## Crystals that contain oxygen: calculated density, band gap and effective electron mass

For 17 crystals that contain oxygen, the density, band gap and effective electron mass given below were obtained from PBE calculations performed in VASP. Mean atomic masses were determined from the formulas and are not computed results.

| crystal | density (g/cm³) | band gap (eV) | electron mass (mₑ) | mean atomic mass (u) |
|---|---|---|---|---|
| Ag3PO4 (C2/c) | 6.009 | 0.46 | 0.6 | 52 |
| TaAlO4 (Pbcn) | 7.313 | 3.29 | 0.9 | 45 |
| LiAgSiO3 (Pmm2) | 4.045 | 1.10 | 0.5 | 32 |
| ZrHfSiSnO8 (Pmm2) | 6.130 | 3.38 | 0.6 | 45 |
| Sr2MgTeO6 (Fm-3m) | 5.460 | 2.24 | 0.4 | 42 |
| Al2SiO5 (Pnnm) | 3.050 | 4.84 | 0.4 | 20 |
| TiO2 (P4_2/nmc) | 4.333 | 2.50 | 0.8 | 27 |
| MgRh2O4 (spinel) | 6.096 | 1.08 | 0.6 | 42 |
| TiSiCO6 (P2) | 2.493 | 3.63 | 2.5 | 20 |
| Zn3GeO4 (P3m1) | 5.151 | 0.59 | 0.2 | 42 |
| LaYSc2O6 (P3m1) | 5.142 | 3.52 | 1.1 | 41 |
| SiGeO4 (Pmma) | 2.375 | 3.79 | 0.5 | 27 |
| ZrGeO4 (Pmn2_1) | 5.519 | 1.77 | 0.4 | 38 |
| YInO3 (R32) | 5.931 | 2.52 | 0.3 | 50 |
| LuGaO3 (R-3) | 8.248 | 3.68 | 0.3 | 59 |
| Zr3HfO8 (Amm2) | 7.001 | 4.12 | 0.9 | 48 |
| ZnIn2SnO6 (R-3) | 6.541 | 0.97 | 0.2 | 51 |

Crystals with a higher density tend to have a higher mean atomic mass. The tendency does not hold for TaAlO4 relative to Ag3PO4: with 7.313 g/cm³ against 6.009 g/cm³, TaAlO4 has the higher density, but its mean atomic mass of 45 u is lower than that of Ag3PO4, 52 u. The lower density of Ag3PO4 relative to TaAlO4, despite its heavier atoms, follows entirely from its volume per atom, 14.458 Å³ compared with 10.290 Å³. A similar departure occurs for ZrHfSiSnO8 and YInO3. Although ZrHfSiSnO8 has the higher density (6.130 g/cm³, compared with 5.931 g/cm³ for YInO3), the mean atomic mass of ZrHfSiSnO8 is lower, at 45 u against 50 u. That YInO3 is less dense than ZrHfSiSnO8 despite its heavier atoms is explained by the room its atoms occupy: the volume per atom is 14.095 Å³, compared with 12.292 Å³. Among the entries, the highest density belongs to LuGaO3, at 8.248 g/cm³, and the lowest to SiGeO4, at 2.375 g/cm³. The mean density is 3.619 g/cm³ among the 5 crystals that contain silicon and 6.062 g/cm³ among the remainder.